Table 1 gives calculated values of electron affinity and band gap for 6 films with (11-20) faces. The calculations used PBE+D3(BJ) and were run in SIESTA. Before these calculations, all structures had been relaxed with PBE.

| crystal | crystal structure | film | electron affinity (eV) | band gap (eV) |
|---|---|---|---|---|
| Zn3CdS4(11-20) | P3m1 | 3.9 Å | 2.99 | 3.1 |
| LaAgO2(11-20) | P6_3/mmc | 9.6 Å | 1.49 | 2.4 |
| Zn4CdTeS4(11-20) | R3m | 8.0 Å | 3.63 | 1.9 |
| Al2Ga3As4P(11-20) | R3m | 6.0 Å | 4.76 | 0.4 |
| SiSnC2(11-20) | P3m1 | 8.4 Å | 4.33 | 0.3 |
| Al4C3(11-20) | R-3m | 8.4 Å | 3.71 | 0.9 |

Where the band gap is larger, the electron affinity is usually smaller. One exception concerns Zn3CdS4(11-20) and LaAgO2(11-20). Of the two, Zn3CdS4(11-20) has the larger band gap, at 3.1 eV compared with 2.4 eV. Its electron affinity of 2.99 eV is nevertheless larger than the 1.49 eV found for LaAgO2(11-20). Zn3CdS4(11-20) shows the largest band gap in the table, with 3.1 eV. SiSnC2(11-20) lies at the other end, with 0.3 eV.